**Computed band gap and net spin moment per atom for crystals of space group P4_2/mnm**

I've put the band gap and net spin moment per atom of 6 crystals of space group P4_2/mnm into the table below. The figures come from r2SCAN calculations run in GPAW. The mean atomic mass follows from the formula alone and needs no calculation of this kind.

```
crystal,mean atomic mass (u),band gap (eV),net moment per atom (μB)
MnF2,31,2.80,0.000
Ta2NiO6,57,2.48,0.222
FeF2,31,1.27,0.000
Tl3Fe,167,0.00,0.661
VO2,28,0.00,0.333
CrO2,28,0.00,0.667
```

There is a general tendency for the net spin moment per atom to be smaller where the band gap is larger. There are exceptions, such as Ta2NiO6 compared with FeF2. The band gap is larger for Ta2NiO6, at 2.48 eV rather than 1.27 eV, and yet the net spin moment per atom is larger, at 0.222 μB rather than 0.000 μB.